The table below lists the maximum shift of a host atom and outward shift of the neighbours of 9 point defects in crystals that contain cadmium, all calculated with PET-MAD-S 1.6 in UPET 0.3.1.

| crystal | crystal structure | defect | max. shift of a host atom (Å) | mean outward shift of neighbours (Å) |
|---|---|---|---|---|
| Cd4HgS5 | R3m | Hg-on-Cd antisite (site 4 of 4), cell of 30 atoms | 0.03 | 0.02 |
| CdSn3Se4 | R-3m | Sn-on-Se antisite (next to 6 Sn), cell of 32 atoms | 0.13 | -0.04 |
| CdZnS2 | P6_3mc | Cd-on-Zn antisite, cell of 32 atoms | 0.18 | 0.14 |
| Cd3Os4Si3 | C2/m | Cd-on-Os antisite (next to 5 Cd, 4 Os and 4 Si), cell of 30 atoms | 0.19 | 0.06 |
| ZnCdTeSe | P3m1 | Zn vacancy, cell of 35 atoms | 0.20 | -0.14 |
| Cd2HgTeS2 | P3m1 | Cd vacancy (next to 3 S and 1 Te), cell of 23 atoms | 0.26 | -0.12 |
| Na2CdSn | P6_3/mmc | Na vacancy, cell of 31 atoms | 0.46 | -0.13 |
| Zn6CdHgS8 | P3m1 | S vacancy (site 4 of 8), cell of 47 atoms | 0.78 | -0.06 |
| GaCd2AgSe4 | Pmn2_1 | Se vacancy (site 2 of 3), cell of 31 atoms | 1.19 | -0.60 |

As a rule, though not without exceptions, a crystal with a larger outward shift of the neighbours in this table has a smaller maximum shift of a host atom. Compare the S vacancy in Zn6CdHgS8 with the Zn vacancy in ZnCdTeSe: the outward shift of the neighbours is larger for the S vacancy in Zn6CdHgS8 (-0.06 Å against -0.14 Å), while the maximum shift of a host atom is larger (0.78 Å against 0.20 Å). We also see an exception in the Cd-on-Zn antisite in CdZnS2 compared with the Hg-on-Cd antisite in Cd4HgS5. At 0.14 Å, the Cd-on-Zn antisite in CdZnS2 has a larger outward shift of the neighbours than the Hg-on-Cd antisite in Cd4HgS5 (0.02 Å), but a larger maximum shift of a host atom (0.18 Å against 0.03 Å). The largest outward shift of the neighbours belongs to the Cd-on-Zn antisite in CdZnS2 and the smallest outward shift of the neighbours to the Se vacancy in GaCd2AgSe4, with 0.14 Å and -0.60 Å respectively. Averaged over the 3 crystals that contain selenium, the outward shift of the neighbours is -0.26 Å. For the others it is -0.01 Å.